Mean nearest-neighbour distance and formation energy of crystals of space group Imm2, calculated values

The following table reports calculated mean nearest-neighbour distance and formation energy for 13 crystals of space group Imm2. The calculations were made with LDA, and SIESTA was used throughout.

| crystal | mean nearest-neighbour distance (Å) | formation energy (eV/atom) |
|---|---|---|
| Al4GaN5 | 1.882 | -1.737 |
| VW3S8 | 2.367 | -1.209 |
| Ba2Sr2BiSb | 3.426 | -0.941 |
| CoNiIrSi6 | 2.311 | -0.537 |
| AlGa2AsP2 | 2.361 | -0.432 |
| Hg5TeSe2S2 | 2.595 | -0.199 |
| Al2In3Sb3As2 | 2.635 | -0.170 |
| Ga4InSb3P2 | 2.464 | -0.159 |
| CdHg4Te5 | 2.791 | -0.156 |
| Ga2Sb3AsN4 | 2.101 | -0.071 |
| HfTiW2Mo2 | 2.757 | -0.055 |
| B4AsPN2 | 1.706 | 0.253 |
| Ga4AsPN2 | 2.097 | 0.394 |

Comparison of the mean nearest-neighbour distance with the formation energy reveals no consistent tendency in either direction. The values of mean nearest-neighbour distance lie between 1.706 Å, found for B4AsPN2, and 3.426 Å, found for Ba2Sr2BiSb.